# Formation energy and transverse speed of sound in crystals that contain sodium

What follows is a table of formation energy and transverse speed of sound for 8 crystals that contain sodium, all of it calculated with SevenNet-l3i5 in SevenNet 0.13.0.

```
crystal      structure  formation energy (eV/atom)  transverse speed of sound (km/s)
Na4Mg2SeS3          P1                      -1.123                               2.4
Na2TaNbO6         P4/m                      -2.526                               4.2
Na3CaLaSe4       P-43m                      -1.345                               1.8
NaAgSe          P4/nmm                      -0.546                               1.5
Na6ZnAlSn         C2/m                      -0.049                               1.2
Na3Ga2Tl3N6        P-6                       0.375                               1.9
NaYPb2O6        P4/mmm                      -1.438                               2.5
NaMn2InSe4       I-42m                      -0.609                               1.5
```

The formation energy and the transverse speed of sound largely move against each other: the higher the one, the lower the other, as a rule. Na3Ga2Tl3N6 and NaMn2InSe4 break the pattern. With 0.375 eV/atom, Na3Ga2Tl3N6 has the higher formation energy (against -0.609 eV/atom for NaMn2InSe4), while its transverse speed of sound of 1.9 km/s is higher than the 1.5 km/s of NaMn2InSe4. If I sort the table by formation energy, Na3Ga2Tl3N6 comes out on top at 0.375 eV/atom and Na2TaNbO6 at the bottom at -2.526 eV/atom.